# Crystals that contain phosphorus and their refractive index and band gap

I ran 11 crystals that contain phosphorus through the unnamed plane-wave code at the r2SCAN level. The table gives their refractive index and band gap.

```
crystal,structure,long-wavelength refractive index,band gap (eV)
B2AsP,Cm,2.99,1.237
Al2Ga4P3N3,C222,2.80,1.413
Cd2SiGeAsP3,P1,3.28,1.413
Al2GaInAsP3,Cm,2.96,1.459
Mg2SiGeP4,I-4,2.84,1.729
MgGeP2,I-42d,2.90,1.733
Al2Ga4As3P3,C2,3.07,1.735
Cs2Ca2AsP,P4mm,2.31,1.945
CuPN2,I-42d,2.46,2.130
KMgP,P4/nmm,2.31,2.306
RbPF6,R-3,1.37,8.566
```

RbPF6 has the lowest refractive index here, 1.37. At the other end is Cd2SiGeAsP3, with 3.28. There is a rough inverse trend. A larger band gap mostly comes with a lower refractive index.

Al2Ga4P3N3 and Al2Ga4As3P3 are a counterexample. With 1.735 eV against 1.413 eV, Al2Ga4As3P3 has the larger band gap. But its refractive index is higher: 3.07, against 2.80 for Al2Ga4P3N3. Group the crystals by whether they contain arsenic. The 5 that do have a mean refractive index of 2.92. The others come to 2.45.